## Lattice parameter b, mean nearest-neighbour distance and formation energy of crystals of space group Pm that contain selenium: calculated values

Listed below are the lattice parameter b, mean nearest-neighbour distance and formation energy of 10 crystals of space group Pm that contain selenium. All values were calculated at the LDA level, with CP2K 2026.2 used throughout. It should be kept in mind that the synthesis of all these crystals is not demonstrated by such calculations, and some are known only on paper.

| crystal | b (Å) | mean nearest-neighbour distance (Å) | formation energy (eV/atom) |
|---|---|---|---|
| Hg6Sn2TeSe7 | 4.07 | 2.81 | −0.23 |
| Sb4TeSe3S2 | 4.00 | 2.76 | −0.24 |
| ZnSnTeSe | 4.15 | 2.54 | −0.27 |
| Cd2Hg8TeSeS8 | 4.17 | 2.54 | −0.32 |
| ZnHg3TeSe2S | 4.23 | 2.52 | −0.27 |
| TiMoTeSe2S | 3.31 | 2.50 | −0.82 |
| Mo4Se3S5 | 3.18 | 2.41 | −0.95 |
| Zn2CdHgSeS3 | 3.95 | 2.38 | −0.61 |
| Zn4TeSeS2 | 3.93 | 2.36 | −0.70 |
| InFeH2Se4 | 4.73 | 2.06 | −0.17 |

The largest lattice parameter b in the table is found for InFeH2Se4 (4.73 Å), and the smallest for Mo4Se3S5 (3.18 Å). Crystals with a larger lattice parameter b tend to have a higher formation energy as well. Cd2Hg8TeSeS8 goes against this: its lattice parameter b is larger than that of Sb4TeSe3S2 (4.17 Å against 4.00 Å), yet its formation energy is lower (−0.32 eV/atom against −0.24 eV/atom). The lattice parameter b of Sb4TeSe3S2, 4.00 Å, is close to that of Zn2CdHgSeS3, 3.95 Å. The formation energy, however, is −0.24 eV/atom for Sb4TeSe3S2 and −0.61 eV/atom for Zn2CdHgSeS3. The mean lattice parameter b is 3.82 Å for the 7 crystals that contain sulfur and 4.32 Å for those that do not.